## Volume per atom and density of crystals of space group P6/mmm that contain tin

We used the unnamed code with PBE to calculate the volume per atom and density of 15 crystals of space group P6/mmm that contain tin, and the table summarizes what came out. The column of mean atomic masses is derived from the formulas, not from the calculations. Calculations with PBE usually give slightly larger volumes than measured and therefore slightly lower densities.

| crystal | mean atomic mass (u) | volume per atom (Å³) | density (g/cm³) |
|---|---|---|---|
| Rb4Sn | 92.12 | 83.1 | 1.84 |
| SnSe4 | 86.92 | 40.0 | 3.61 |
| MgSn2O3 | 51.62 | 21.6 | 3.97 |
| AlSn4 | 100.36 | 38.6 | 4.32 |
| CsSn2 | 123.44 | 45.6 | 4.49 |
| SnCl | 77.08 | 28.0 | 4.57 |
| Ti2SnS | 61.63 | 22.2 | 4.61 |
| GeSnTe3 | 114.83 | 39.2 | 4.87 |
| Si2Sn3 | 82.46 | 23.8 | 5.76 |
| SiSn2 | 88.50 | 24.3 | 6.05 |
| Sn2Te | 121.67 | 30.4 | 6.64 |
| SnTe | 123.16 | 30.6 | 6.69 |
| CoSn | 88.82 | 17.1 | 8.61 |
| Ru2Sn | 106.95 | 16.5 | 10.74 |
| W2SnN3 | 88.07 | 12.3 | 11.89 |

On the whole, crystals with a higher density tend to have a smaller volume per atom, although the trend is not without exceptions. A counterexample is SnTe, whose density (6.69 g/cm³) is higher than that of MgSn2O3 (3.97 g/cm³) but whose volume per atom (30.6 Å³) is larger than the value for MgSn2O3 (21.6 Å³). The mean atomic mass of SnTe is 123.16 u, against 51.62 u for MgSn2O3. Because density is this mass divided by the volume per atom, the heavier atoms make SnTe the denser crystal even though each atom has more room. At one end of the range sits Rb4Sn, whose volume per atom is 83.1 Å³, and at the other end sits W2SnN3, with 12.3 Å³.